# Computed values of elastic constant C12, formation energy, maximum zone-centre phonon frequency without LO shift and shear modulus for crystals of space group R3m that contain oxygen

The table below lists the elastic constant C12, formation energy, maximum zone-centre phonon frequency without LO shift and shear modulus of 14 crystals of space group R3m that contain oxygen, as I calculated them with SevenNet-0 in SevenNet.

| crystal | C12 (GPa) | formation energy (eV/atom) | max. phonon at Γ, no LO shift (cm⁻¹) | shear modulus (GPa) |
|---|---|---|---|---|
| Zn2Ga2CdO6 | 131.14 | -1.515 | 618.39 | 33.81 |
| MgZn2CdO4 | 84.97 | -1.623 | 563.96 | 30.89 |
| LaLuCO | 84.11 | -1.659 | 492.04 | 36.00 |
| AlCuO2 | 101.14 | -1.676 | 812.61 | 35.99 |
| MgZn4O5 | 99.04 | -1.703 | 585.70 | 38.55 |
| Al2Cd3O6 | 107.67 | -1.742 | 583.23 | 19.09 |
| Sc2Zn2CdO6 | 123.22 | -2.275 | 608.89 | 39.84 |
| BaZrO2 | 101.65 | -2.379 | 561.46 | 21.70 |
| ZrHfGe2O6 | 99.78 | -2.498 | 738.60 | 37.42 |
| ZrHfPb2O6 | 93.45 | -2.539 | 767.82 | 51.17 |
| MgScGaO4 | 118.48 | -2.729 | 642.12 | 60.53 |
| ScZnAlO4 | 126.26 | -2.777 | 674.01 | 63.33 |
| LiMg5O3F5 | 55.63 | -3.011 | 629.94 | 40.21 |
| SmYO2F2 | 88.64 | -3.841 | 443.74 | 55.65 |

In most pairs of crystals, the one with the higher shear modulus has the lower formation energy. The tendency does not hold for LaLuCO and BaZrO2. The shear modulus of LaLuCO is higher (36.00 GPa against 21.70 GPa), but its formation energy (-1.659 eV/atom) is higher than that of BaZrO2 (-2.379 eV/atom). The tendency likewise fails for Zn2Ga2CdO6 and Al2Cd3O6. With 33.81 GPa, Zn2Ga2CdO6 has the higher shear modulus of the two (Al2Cd3O6: 19.09 GPa), and still its formation energy of -1.515 eV/atom is higher than the -1.742 eV/atom of Al2Cd3O6. The 3 crystals that contain scandium have a mean shear modulus of 54.57 GPa, the others one of 36.41 GPa. The shear modulus of ScZnAlO4, 63.33 GPa, is the highest in the table, and that of Al2Cd3O6, 19.09 GPa, is the lowest.